I've put the phonon-limited resistivity at 300 K and mean nearest-neighbour distance of 7 elemental crystals into the table below. The figures come from r2SCAN calculations run in the unnamed plane-wave code.

| crystal | resistivity from phonons at 300 K (μΩ cm) | mean nearest-neighbour distance (Å) |
|---|---|---|
| In (I4/mmm) | 11 | 3.21 |
| Au (fcc) | 3 | 2.92 |
| Al (hcp) | 2 | 2.82 |
| Al (fcc) | 2 | 2.82 |
| Ir (fcc) | 5 | 2.72 |
| Ir (hcp) | 9 | 2.72 |
| Rh (fcc) | 5 | 2.69 |

The phonon-limited resistivity at 300 K and the mean nearest-neighbour distance seem to vary quite independently of each other in these crystals.